### The work function and density of states near the Fermi level of films with (11-20) faces

Below are 14 films with (11-20) faces. For each, the work function and density of states near the Fermi level were calculated. The calculations used LDA in VASP. The geometries were not relaxed in these runs. They had been relaxed with PBE before.

| crystal | crystal structure | film | work function (eV) | DOS within 0.2 eV of the Fermi level (states/eV per atom) |
|---|---|---|---|---|
| IrRu(11-20) | WC type | 9.6 Å | 5.098 | 1.44 |
| MnNiGe(11-20) | P6_3/mmc | 8.2 Å | 4.988 | 0.84 |
| CoAuSi4(11-20) | R-3m | 3.9 Å | 4.955 | 0.51 |
| WN(11-20) | WC type | 10.0 Å | 4.786 | 0.51 |
| SiGe2Pb(11-20) | R3m | 10.6 Å | 4.763 | 0.35 |
| TaN(11-20) | WC type | 8.9 Å | 4.684 | 0.53 |
| ZrTiGe2(11-20) | R-3m | 7.6 Å | 4.605 | 0.81 |
| AlAg(11-20) | R-3m | 10.4 Å | 4.507 | 0.39 |
| TaP(11-20) | WC type | 11.6 Å | 4.473 | 0.49 |
| NbP(11-20) | WC type | 6.7 Å | 4.347 | 0.68 |
| VNiF(11-20) | R3m | 6.6 Å | 4.273 | 1.01 |
| ZrTiN2(11-20) | P-6m2 | 6.2 Å | 3.745 | 0.57 |
| HfWN2(11-20) | P-6m2 | 7.3 Å | 3.443 | 0.29 |
| Y2C(11-20) | R-3m | 3.6 Å | 2.855 | 0.96 |

The table shows no clear relation between the work function and the density of states near the Fermi level. IrRu(11-20) has the largest work function in the table, at 5.098 eV. Y2C(11-20) has the smallest, at 2.855 eV.